The table below gives the longitudinal speed of sound and shear modulus of 10 crystals that contain aluminium, calculated with MACE-MPA-0 in MACE 0.3.16.

| crystal | structure | longitudinal speed of sound (km/s) | shear modulus (GPa) |
|---|---|---|---|
| Al5InWO12 | P1 | 7.3 | 80.16 |
| YScAlN3 | P2/m | 8.2 | 109.83 |
| AlGaFe2Co4 | P4/nmm | 6.6 | 97.32 |
| TaAlO4 | I4_1/amd | 6.9 | 71.01 |
| Al4Ni3Pt | R3 | 5.9 | 73.96 |
| AlB3Sb2As2 | Pm | 5.2 | 36.18 |
| InAlN2 | P-4m2 | 6.8 | 73.46 |
| Li2LaAl | Heusler | 5.1 | 32.54 |
| Al6Ni5Rh | P4/mmm | 6.7 | 77.08 |
| Al2GaInSe6 | Cm | 2.9 | 13.09 |

In terms of shear modulus, YScAlN3 (109.83 GPa) and Al2GaInSe6 (13.09 GPa) mark the two ends of the range. Crystals with a higher longitudinal speed of sound tend, on the whole, to have a higher shear modulus as well. TaAlO4 and AlGaFe2Co4 illustrate an exception: the longitudinal speed of sound of TaAlO4 (6.9 km/s) is higher than that of AlGaFe2Co4 (6.6 km/s), but the shear modulus of TaAlO4 (71.01 GPa) is lower than that of AlGaFe2Co4 (97.32 GPa).